The following table gives the calculated volume per atom and density of states near the Fermi level for each of 8 crystals of space group R-3m. All values were obtained with PBEsol in CP2K.

\begin{tabular}{lrr}
\hline
crystal & volume per atom (Å³) & DOS within 0.2 eV of the Fermi level (states/eV per atom) \\
\hline
PtRh & 14.4 & 1.65 \\
Ti2HC & 9.7 & 0.56 \\
Ti3N2 & 11.0 & 0.53 \\
ZrWN2 & 10.8 & 0.46 \\
ZrTaW2N4 & 10.4 & 0.46 \\
Al3Pt & 15.8 & 0.30 \\
ScAlGeO & 16.2 & 0.13 \\
Zn4SnSe5 & 20.2 & 0.11 \\
\hline
\end{tabular}

A larger volume per atom is generally accompanied by a lower density of states near the Fermi level in this table. The tendency does not hold in every case. Compare PtRh and ZrTaW2N4: the former has the larger volume per atom (14.4 Å³ against 10.4 Å³), but its density of states near the Fermi level is higher (1.65 states/eV per atom against 0.46 states/eV per atom). The density of states near the Fermi level ranges from 0.11 states/eV per atom for Zn4SnSe5 to 1.65 states/eV per atom for PtRh.